Films with (010) faces: calculated density of states near the Fermi level, surface energy and mean nearest-neighbour distance

For 11 films with (010) faces, we calculated the density of states near the Fermi level, surface energy and mean nearest-neighbour distance with PBE, using Quantum ESPRESSO 7.5, and the results are collected in the table below.

| crystal | crystal structure | film | DOS within 0.2 eV of the Fermi level (states/eV per atom) | surface energy (J/m²) | mean nearest-neighbour distance (Å) |
|---|---|---|---|---|---|
| TaW2(010) | Fmmm | 4.6 Å | 1.18 | 2.94 | 2.64 |
| CaSb2(010) | P2_1/m | 4.3 Å | 0.92 | 0.48 | 2.96 |
| FeCo(010) | Cmmm | 16.1 Å | 0.88 | 2.25 | 2.43 |
| TaVP2(010) | Imm2 | 6.6 Å | 0.63 | 2.61 | 2.40 |
| HfSi(010) | Pnma | 3.8 Å | 0.62 | 1.91 | 2.58 |
| TiSi(010) | Cmmm | 4.2 Å | 0.57 | 1.04 | 2.63 |
| CoNiSiGe(010) | Pmc2_1 | 5.9 Å | 0.54 | 1.92 | 2.27 |
| Ta2NbV2C5(010) | Immm | 8.8 Å | 0.48 | 1.35 | 2.08 |
| Nb3AsP2(010) | Imm2 | 15.2 Å | 0.47 | 2.41 | 2.52 |
| ZrHf4N5(010) | Immm | 4.5 Å | 0.45 | 1.45 | 2.23 |
| CuAsS(010) | Pnma | 7.7 Å | 0.32 | 0.37 | 2.26 |

The largest mean nearest-neighbour distance in the table belongs to CaSb2(010) (2.96 Å), and the smallest belongs to Ta2NbV2C5(010) (2.08 Å). The density of states near the Fermi level and the mean nearest-neighbour distance largely move together, so a higher density of states near the Fermi level mostly comes with a larger mean nearest-neighbour distance.

Compare FeCo(010) with TiSi(010). The density of states near the Fermi level is higher for FeCo(010) (0.88 states/eV per atom against 0.57 states/eV per atom), but the mean nearest-neighbour distance of FeCo(010) is smaller (2.43 Å against 2.63 Å). The same kind of exception also appears for TaVP2(010) and Nb3AsP2(010), where the higher density of states near the Fermi level belongs to TaVP2(010) (0.63 states/eV per atom against 0.47 states/eV per atom) and yet the mean nearest-neighbour distance of TaVP2(010) is smaller, at 2.40 Å compared with 2.52 Å for Nb3AsP2(010).